**Maximum atomic spin moment and gap between filled and empty levels of point defects in crystals that contain sulfur**

The table below contains 12 point defects in crystals that contain sulfur. For each of them it gives the maximum atomic spin moment and gap between filled and empty levels, which were calculated with HSE06 using VASP 6.6.1. All crystal structures in this set come from an earlier relaxation with r2SCAN+rVV10.

| crystal | crystal structure | defect | max. spin moment of an atom (μB) | gap between filled and empty levels (eV) |
|---|---|---|---|---|
| SiS2 | Ibam | Bi-doped, cell of 48 atoms | 0.287 | 1.12 |
| HfS2 | CdI2 type | Mn-doped, cell of 27 atoms | 3.515 | 1.07 |
| WSeS | P-6m2 | W-on-S antisite, cell of 24 atoms | 1.842 | 0.70 |
| WMo3Te5S3 | Cm | F-doped, cell of 24 atoms | 0.939 | 0.64 |
| Sb2S3 | Pnma | Ni-doped, cell of 40 atoms | 0.899 | 0.61 |
| SnPS3 | R-3 | Ga-doped, cell of 30 atoms | 0.323 | 0.45 |
| SnS2 | CdI2 type | Ru-doped, cell of 27 atoms | 1.465 | 0.32 |
| MoS2 | P6_3/mmc | Co-doped, cell of 24 atoms | 1.848 | 0.04 |
| Mn2Ga2S5 | P-3m1 | H interstitial, cell of 37 atoms | 4.503 | 0.00 |
| Mo2TeSe2S | P3m1 | 25% Cl | 0.869 | 0.00 |
| ZrS2 | CdI2 type | Ge-doped, cell of 27 atoms | 0.588 | 0.00 |
| ZrPtTeS3 | P3m1 | V-doped, cell of 24 atoms | 1.738 | 0.00 |

The maximum atomic spin moment ranges from 0.287 μB for Bi-doped SiS2 to 4.503 μB for the H interstitial in Mn2Ga2S5. Comparing the maximum atomic spin moment with the gap between filled and empty levels across the table, no clear pattern appears. The maximum atomic spin moment hardly separates the W-on-S antisite in WSeS (1.842 μB) from Co-doped MoS2 (1.848 μB), whereas the gap between filled and empty levels does: 0.70 eV for the W-on-S antisite in WSeS and 0.04 eV for Co-doped MoS2.